For 8 films with (001) faces that contain oxygen, band gap, ionisation energy, electron affinity and surface energy were calculated with PBEsol using VASP 6.6.1 and are tabulated below.

| crystal | crystal structure | film | band gap (eV) | ionisation energy (eV) | electron affinity (eV) | surface energy (J/m²) |
|---|---|---|---|---|---|---|
| Sr2TiO4(001) | I4/mmm | 12.5 Å | 2.00 | 4.11 | 2.110 | 0.72 |
| CsSbO2(001) | C2/c | 7.1 Å | 2.44 | 4.37 | 1.928 | 0.28 |
| HfTiO4(001) | P2_1 | 5.0 Å | 2.63 | 4.68 | 2.056 | 2.49 |
| HfO2(001) | P4_2/mnm | 8.0 Å | 3.24 | 5.23 | 1.989 | 2.19 |
| MgTi2O5(001) | Cmcm | 5.0 Å | 2.75 | 6.00 | 3.255 | 1.36 |
| ZrTiO4(001) | C2/m | 14.5 Å | 2.89 | 6.90 | 4.008 | 0.86 |
| GeSnO4(001) | P2_1/c | 7.4 Å | 0.92 | 7.41 | 6.497 | 1.51 |
| RbReO4(001) | I4_1/a | 13.0 Å | 4.23 | 7.53 | 3.300 | 0.14 |

On the whole, the ionisation energy is higher where the electron affinity is larger. Compared with HfO2(001), Sr2TiO4(001) has the larger electron affinity (2.110 eV against 1.989 eV), yet its ionisation energy of 4.11 eV is lower than the 5.23 eV of HfO2(001). Although MgTi2O5(001) and RbReO4(001) have almost equal electron affinity (3.255 eV, 3.300 eV), the ionisation energy is 6.00 eV for MgTi2O5(001) and 7.53 eV for RbReO4(001). At 7.53 eV, the ionisation energy of RbReO4(001) is the highest ionisation energy in the table. At 4.11 eV, that of Sr2TiO4(001) is the lowest ionisation energy.